The following table covers 7 crystals that contain aluminium. The band gaps given there were calculated in GPAW with SCAN. For the structures themselves, I relied on an earlier relaxation with LDA. The mean atomic mass follows from the formula alone and was not calculated.

```
crystal         structure  mean atomic mass (u)  band gap (eV)
AlGa4In3Sb8           R3m                 101.5            0.0
Al5Ni2Cu2Pt          P3m1                  57.4            0.0
Al2Ru        antifluorite                  51.7            0.0
AlGa2P3                Cc                  43.2            1.9
GaAlP2               P3m1                  39.7            1.8
Al3AsP2              P3m1                  36.3            1.6
ScAlGa2O6              R3                  30.7            4.7
```

The mean atomic mass and the band gap tend to move in opposite directions: crystals with a higher mean atomic mass mostly show a smaller band gap. An exception can be seen in AlGa2P3, whose mean atomic mass (43.2 u) is higher than that of Al3AsP2 (36.3 u), while its band gap (1.9 eV) is larger than that of Al3AsP2 (1.6 eV). Taking separately the 4 crystals that contain gallium, I find a mean band gap of 2.1 eV, compared with 0.5 eV for the other crystals.